Below are change in volume per atom, distance to the site's neighbours and maximum gap near the Fermi level of 7 point defects in crystals that contain gallium, calculated with r2SCAN using the unnamed code.

```
crystal	crystal structure	defect	change in volume (%)	mean distance to neighbours (Å)	max. gap near the Fermi level (eV)
AlGaInSb3	Cm	Ge-doped, cell of 36 atoms	-1.221	2.55	0.67
GaAs	zinc blende	Cl-doped, cell of 54 atoms	1.832	2.71	0.68
GaIn2AsP2	Cm	Hg-doped, cell of 36 atoms	-0.236	2.56	0.73
Ga2AsP	Cm	Ge-doped, +2% biaxial strain in the (010) plane, cell of 32 atoms	0.291	2.48	0.95
Ba2NbGaO6	P4/mmm	N-doped, cell of 40 atoms	0.396	2.01	1.01
Ga7InP8	I-4m2	Ge-doped, cell of 32 atoms	0.788	2.43	1.40
Sc2AlGaN4	I-4	In-doped, cell of 32 atoms	2.465	2.14	3.17
```

In-doped Sc2AlGaN4 tops the table in maximum gap near the Fermi level with 3.17 eV, while Ge-doped AlGaInSb3 sits at the bottom with 0.67 eV. Crystals with a larger maximum gap near the Fermi level mostly have a smaller distance to the site's neighbours. One exception is Cl-doped GaAs. Its maximum gap near the Fermi level is larger than that of Ge-doped AlGaInSb3 (0.68 eV vs 0.67 eV), but its distance to the site's neighbours is larger (2.71 Å vs 2.55 Å).